Calculated product of resistivity and mean free path and volume per atom for crystals that contain silver

The product of resistivity and mean free path and volume per atom given below for 13 crystals that contain silver come from calculations with PBE in GPAW. With PBE, calculated volumes are usually a little larger than measured, so the densities come out slightly low.

```
crystal   structure  resistivity × mean free path (×10⁻¹⁶ Ω m²)  volume per atom (Å³)
AgIr         P4/mmm                                        5.03                 16.02
AgPt3    Cu3Au type                                        6.84                 15.97
Co2AgSn     Heusler                                        6.95                 14.69
Al2CuAg     Heusler                                        7.79                 15.23
Al2CuAg          Cm                                        8.28                 15.44
MgAg      CsCl type                                        9.28                 18.54
AgAu3    Cu3Au type                                        9.68                 18.03
Ag3Au    Cu3Au type                                        9.74                 17.85
LiAg       I4_1/amd                                       10.82                 16.49
AlAg        WC type                                       11.95                 16.95
YAg2         I4/mmm                                       16.51                 21.65
TiAl2Ag       P-6m2                                       16.78                 16.63
KAg          P4/mmm                                       56.65                 34.68
```

- There is a general tendency for the product of resistivity and mean free path to be larger where the volume per atom is larger.
- A counterexample is MgAg, whose volume per atom (18.54 Å³) is larger than that of TiAl2Ag (16.63 Å³) but whose product of resistivity and mean free path (9.28 ×10⁻¹⁶ Ω m²) is smaller than the value for TiAl2Ag (16.78 ×10⁻¹⁶ Ω m²).
- The product of resistivity and mean free path is largest for KAg (56.65 ×10⁻¹⁶ Ω m²) and smallest for AgIr (5.03 ×10⁻¹⁶ Ω m²).